Crystals that contain antimony: volume per atom and density

Calculations with UPET at the PET-OMAD-S level have now been completed for 11 crystals that contain antimony, and the table gives their volume per atom and density. Only the mean atomic mass does not come from the calculations, since it follows directly from the formula.

| crystal | structure | mean atomic mass (u) | volume per atom (Å³) | density (g/cm³) |
|---|---|---|---|---|
| Sc2GaPt8Sb | R3m | 153.50 | 17.39 | 14.7 |
| Ag2AuSb2 | Aea2 | 131.25 | 21.87 | 10.0 |
| Bi2Sb2P3Br3 | Cm | 99.41 | 28.91 | 5.7 |
| ZnAgSb | half-Heusler | 98.34 | 21.27 | 7.7 |
| GaSb | NiAs type | 95.74 | 23.48 | 6.8 |
| Ga6Sb5N | Cm | 86.76 | 25.06 | 5.7 |
| AlIn2BSb2As2 | Amm2 | 82.60 | 25.41 | 5.4 |
| Al2Ga2Sb3As | Pm | 79.20 | 27.19 | 4.8 |
| ScAl2BSb4 | P3m1 | 74.60 | 26.94 | 4.6 |
| AlInSbP | R3m | 73.63 | 26.78 | 4.6 |
| Ga4SbP3 | Amm2 | 61.70 | 22.03 | 4.7 |

Looking across the table, mean atomic mass and density tend to rise together, although the trend is not strict. The trend does not hold for Bi2Sb2P3Br3 and GaSb. Although Bi2Sb2P3Br3 has the higher mean atomic mass (99.41 u against 95.74 u), its density is lower: 5.7 g/cm³ against 6.8 g/cm³. Since density is mean atomic mass divided by volume per atom, the larger volume per atom of Bi2Sb2P3Br3 (28.91 Å³ against 23.48 Å³ for GaSb) makes it the less dense of the two, despite its heavier atoms. Taking the 4 crystals that contain aluminium separately, their mean density is 4.8 g/cm³, and that of the others 7.9 g/cm³.